Calculated volume per atom and maximum atomic spin moment for crystals that contain silicon

The table below lists the volume per atom and maximum atomic spin moment of 9 crystals that contain silicon, all calculated with PBE in VASP.

```
crystal	volume per atom (Å³)	max. spin moment of an atom (μB)
BaFeSi (P2_1/c)	25.5	1.83
Ba2MgFe4Si4 (Cmcm)	18.5	1.53
ScV2SiB (Cmcm)	14.6	0.00
Li8Fe3Pt3Si2 (R32)	13.9	2.34
LuNi3Si7 (R-3c)	13.8	0.00
NbCoSi (Pnma)	13.5	0.00
CaFe9Si2 (I4_1/amd)	13.0	2.29
CaFe10Si2 (P4/nmm)	12.7	2.43
Ni4Si2P (Pnma)	11.5	0.00
```

Within this set, knowing the volume per atom of a crystal said little about its maximum atomic spin moment. We compared the 5 crystals that contain iron with the rest: their mean maximum atomic spin moment was 2.08 μB, compared with 0.00 μB for the others. With a volume per atom of 13.9 Å³ for Li8Fe3Pt3Si2 and 13.8 Å³ for LuNi3Si7, the two crystals were close in volume per atom, yet their maximum atomic spin moment came out clearly apart, at 2.34 μB and 0.00 μB.

Volumes calculated with PBE are usually slightly larger than measured, so the densities reported here were likely slightly low.